### Table of elastic constant C11, mean nearest-neighbour distance and shear modulus for crystals of space group Fm-3m

Calculations with PET-OMat-S in UPET 0.3.1 were carried out for 12 crystals of space group Fm-3m, and the resulting elastic constant C11, mean nearest-neighbour distance and shear modulus are collected in the table.

```
crystal    C11 (GPa)  mean nearest-neighbour distance (Å)  shear modulus (GPa)
Li3Au          36.55                                 2.72                 9.69
Na2NiF6        42.79                                 2.00                12.61
Fe3Sn         107.79                                 2.60                34.15
AlCu3         141.40                                 2.52                40.28
MnFeCo6       157.99                                 2.50                76.67
Au7W          168.06                                 2.93                17.19
Cu6PtAs       186.86                                 2.64                46.43
Fe3Ge         203.21                                 2.47                68.17
Ca2CoWO6      246.72                                 2.11                64.46
Fe3Si         264.39                                 2.42                96.93
TaRuPb2O6     289.62                                 2.17                62.63
La2FeCoO6     322.49                                 2.08                95.19
```

Of all entries, Fe3Si has the highest shear modulus, at 96.93 GPa, while Li3Au has the lowest shear modulus, at 9.69 GPa. Where a crystal has a higher elastic constant C11 than another, its shear modulus is in most cases higher as well. A counterexample is given by TaRuPb2O6 and MnFeCo6. Although TaRuPb2O6 has the higher elastic constant C11 (289.62 GPa against 157.99 GPa), a lower shear modulus is obtained for it (62.63 GPa against 76.67 GPa). A mean shear modulus of 74.22 GPa is obtained for the 5 crystals that contain iron, compared with 36.18 GPa for the others. The series Fe3Si 96.93 GPa, Fe3Ge 68.17 GPa, Fe3Sn 34.15 GPa differs only in one element, taken from successive rows of the same group. The shear modulus falls steadily along it.